Maximum gap near the Fermi level and maximum atomic spin moment of point defects in crystals that contain germanium, calculated values

The table below lists the maximum gap near the Fermi level and maximum atomic spin moment of 13 point defects in crystals that contain germanium. I calculated all values with PBEsol in the unnamed plane-wave code.

```
crystal	crystal structure	defect	max. gap near the Fermi level (eV)	max. spin moment of an atom (μB)
Si3GeO8	Cmmm	N-doped, cell of 48 atoms	3.204	0.5
Mg2TiGeO6	R3	Ti-on-Mg antisite (site 2 of 2), cell of 40 atoms	3.054	0.6
CaGe2O5	Pbam	In-doped, cell of 32 atoms	2.636	0.2
SiGeO4	P2_1	N-doped, cell of 24 atoms	2.634	0.5
GeO2	P4_12_12	Cu-doped, cell of 24 atoms	2.294	1.0
YNbGe2O8	I-4	Ge vacancy (site 2 of 2), cell of 23 atoms	2.252	0.6
In2SiGeO7	Cm	Al-doped, cell of 44 atoms	2.151	0.3
MgGeN2	R-3m	far pair of C dopants, cell of 28 atoms	1.865	0.3
Si2GeSnO8	C2	Sb-doped, cell of 48 atoms	1.841	0.2
CuGeF6	P-1	F vacancy (site 2 of 3), cell of 31 atoms	1.836	0.6
SiGe5N8	Cc	Ge vacancy (site 3 of 5), cell of 27 atoms	1.779	0.6
TiGeO4	Cmmm	Ge vacancy, cell of 23 atoms	1.562	0.8
Ge3N4	I-43d	3.12% C	0.888	0.4
```

In this table I find no clear relation between the maximum gap near the Fermi level and the maximum atomic spin moment.